### Computed data for films that contain niobium: work function, surface energy and mean nearest-neighbour distance

We calculated the work function, surface energy and mean nearest-neighbour distance of 7 films that contain niobium with PBEsol in Quantum ESPRESSO. The table collects the results.

| crystal | crystal structure | film | work function (eV) | surface energy (J/m²) | mean nearest-neighbour distance (Å) |
|---|---|---|---|---|---|
| NbIrSi(100) | Pnma | 9.6 Å | 4.87 | 3.4 | 2.466 |
| TiNbAlC(10-10) | P-3m1 | 5.3 Å | 4.39 | 2.8 | 2.247 |
| TaNbN2(100) | Imm2 | 7.3 Å | 4.29 | 3.3 | 2.128 |
| ZrNb3C2N2(11-20) | P3m1 | 7.7 Å | 3.90 | 3.2 | 2.113 |
| NbN(11-20) | WC type | 5.9 Å | 4.09 | 3.2 | 2.102 |
| NbWC2(110) | P4/mmm | 4.4 Å | 3.91 | 1.6 | 2.093 |
| Zr2Ti2NbN5(100) | C2/m | 13.4 Å | 3.74 | 2.8 | 2.078 |

Among these crystals, NbIrSi(100) has the highest surface energy, at 3.4 J/m², and NbWC2(110) the lowest surface energy, at 1.6 J/m². Crystals with a larger mean nearest-neighbour distance tend to have a higher surface energy. Compared with ZrNb3C2N2(11-20), TiNbAlC(10-10) has the larger mean nearest-neighbour distance (2.247 Å against 2.113 Å), yet its surface energy is lower, at 2.8 J/m² against 3.2 J/m². Crystals that contain carbon (3 in the table) average 2.5 J/m² in surface energy, the others 3.2 J/m². NbN(11-20) and NbWC2(110) have nearly the same mean nearest-neighbour distance (2.102 Å and 2.093 Å) but clearly different values of surface energy (3.2 J/m² and 1.6 J/m²).